Calculations with r2SCAN in GPAW yield the volume per atom and effective electron mass of 17 crystals of three elements, which the table collects.

\begin{tabular}{lrr}
\hline
crystal & volume per atom (Å³) & electron mass (mₑ) \\
\hline
Cs2TiCl6 (Fm-3m) & 30.40 & 3.1 \\
AlCuO2 (R-3m) & 9.99 & 0.7 \\
Rb2GeF6 (Fm-3m) & 16.94 & 0.6 \\
SnSiO4 (P321) & 19.53 & 0.5 \\
SrBrF (P4/nmm) & 22.05 & 0.5 \\
Y3BiCl12 (Im-3m) & 37.09 & 0.5 \\
Li2SiN2 (I4/mmm) & 13.97 & 0.4 \\
Si3Ge3N8 (Pm) & 11.42 & 0.4 \\
BaCu2O2 (I4\_1/amd) & 16.63 & 0.4 \\
ZnSiN2 (Pna2\_1) & 10.29 & 0.3 \\
Hf5SiN8 (F-43m) & 12.40 & 0.3 \\
SiGe3O8 (C2/m) & 8.96 & 0.3 \\
HfPbO3 (cubic perovskite) & 14.13 & 0.3 \\
Si4GeSn (P3m1) & 22.84 & 0.3 \\
GaInN2 (R-3m) & 10.99 & 0.3 \\
NaAlSe2 (I-42d) & 26.18 & 0.2 \\
BaSnO3 (cubic perovskite) & 14.10 & 0.2 \\
\hline
\end{tabular}

- In this table, the effective electron mass and the volume per atom are not related in any clear way.
- A mean volume per atom of 11.81 Å³ is found for the 5 crystals that contain nitrogen, compared with 19.90 Å³ for the rest.
- No crystal here exceeds Y3BiCl12 in volume per atom, and none falls below SiGe3O8.